**Calculated values: formation energy and maximum atomic spin moment of crystals that contain vanadium**

Below are 6 crystals that contain vanadium with their formation energy and maximum atomic spin moment. The values come from calculations with LDA, run in VASP. The mean atomic mass is fixed by the formula. It is not an output of the calculations.

<table>
<tr><th>crystal</th><th>structure</th><th>mean atomic mass (u)</th><th>formation energy (eV/atom)</th><th>max. spin moment of an atom (μB)</th></tr>
<tr><td>V4Co7Ge6</td><td>Im-3m</td><td>62</td><td>−0.306</td><td>0.7</td></tr>
<tr><td>TiVCrN3</td><td>P3m1</td><td>32</td><td>−1.428</td><td>1.7</td></tr>
<tr><td>V4FeCuO12</td><td>P-1</td><td>29</td><td>−2.294</td><td>3.6</td></tr>
<tr><td>VOF</td><td>Pnma</td><td>29</td><td>−2.694</td><td>1.9</td></tr>
<tr><td>TiNb2VO8</td><td>Cm</td><td>34</td><td>−3.011</td><td>1.6</td></tr>
<tr><td>Hf2TiVO8</td><td>Pmmm</td><td>49</td><td>−3.451</td><td>1.0</td></tr>
</table>

Crystals with a higher mean atomic mass mostly have a smaller maximum atomic spin moment. V4FeCuO12 has the largest maximum atomic spin moment in the table, 3.6 μB. V4Co7Ge6 has the smallest maximum atomic spin moment, 0.7 μB.